Crystals that contain selenium, calculated density, band gap and mean nearest-neighbour distance

Given below: density, band gap and mean nearest-neighbour distance of 11 crystals that contain selenium. All values were calculated with r2SCAN+D3(BJ), using GPAW 26.7.0.

```
crystal           density (g/cm³)  band gap (eV)  mean nearest-neighbour distance (Å)
SiSeS (P3m1)                  3.9           1.00                                2.371
W2SeS3 (P3m1)                 8.1           0.98                                2.426
BeCd2Se3 (P3m1)               5.4           1.49                                2.430
SeI (Aea2)                    4.9           1.19                                2.446
TaWSe2S2 (Pm)                 8.1           0.00                                2.461
WMoSe2S2 (P-6m2)              7.3           0.54                                2.466
Al2TeSe (P-6m2)               3.9           1.27                                2.545
Hf3SeS5 (R3)                  6.3           1.24                                2.553
Hf2SeS3 (Cm)                  6.4           1.17                                2.558
TaSe2 (R3m)                   8.5           0.00                                2.591
CaSe (rock salt)              3.8           2.50                                2.953
```

Range of the density: from 3.8 g/cm³ for CaSe to 8.5 g/cm³ for TaSe2. The band gap tends to be smaller where the density is higher. Counterexample: Hf3SeS5 and SiSeS. Density: 6.3 g/cm³ and 3.9 g/cm³. Band gap: 1.24 eV and 1.00 eV. So Hf3SeS5 has the higher density and yet the larger band gap. Mean density: 7.8 g/cm³ for the 3 crystals that contain tungsten, 5.4 g/cm³ for the rest.